## Minimum optical phonon frequency and shear modulus of crystals that contain zinc

Let's start with the table. It has 15 crystals that contain zinc, and the minimum optical phonon frequency and shear modulus for each come from calculations with PBEsol in the unnamed code.

| crystal | min. optical phonon at Γ (cm⁻¹) | shear modulus (GPa) |
|---|---|---|
| Zn3Pt (P-6m2) | 67 | 44.98 |
| Zn2GaNO2 (Cmc2_1) | 102 | 57.37 |
| Mg2Zn2CdS5 (I-4m2) | 52 | 22.87 |
| ZnCd5Se3S3 (P3m1) | 23 | 17.84 |
| Mg2Zn2CdSe5 (Imm2) | 39 | 19.11 |
| K2ZnCdP2 (P-6m2) | 52 | 23.95 |
| Zn2Si (antifluorite) | 136 | 24.33 |
| ZnO (P4_2/mnm) | 48 | 33.61 |
| ZnCu2SiSeS3 (Cm) | 75 | 35.38 |
| ZnSiN2 (R3m) | 164 | 93.14 |
| Zn5HgTe5S (P3m1) | 19 | 20.75 |
| ZnAgPt2 (Pmmm) | 76 | 49.01 |
| Y2ZnPt (P4/mmm) | 86 | 39.25 |
| Sc3ZnGaCdO8 (R3m) | 108 | 61.08 |
| Y3Mg2Zn (P-3m1) | 72 | 25.28 |

For minimum optical phonon frequency, the two ends are ZnSiN2 at 164 cm⁻¹ and Zn5HgTe5S at 19 cm⁻¹. Now compare shear modulus with minimum optical phonon frequency: crystals with a higher shear modulus mostly have a higher minimum optical phonon frequency too. Not every crystal fits, though. Zn3Pt has a shear modulus of 44.98 GPa against 24.33 GPa for Zn2Si, but its minimum optical phonon frequency, at 67 cm⁻¹, is lower than the 136 cm⁻¹ of Zn2Si. The 3 crystals that contain silicon have a mean minimum optical phonon frequency of 125 cm⁻¹, and the rest have one of 62 cm⁻¹.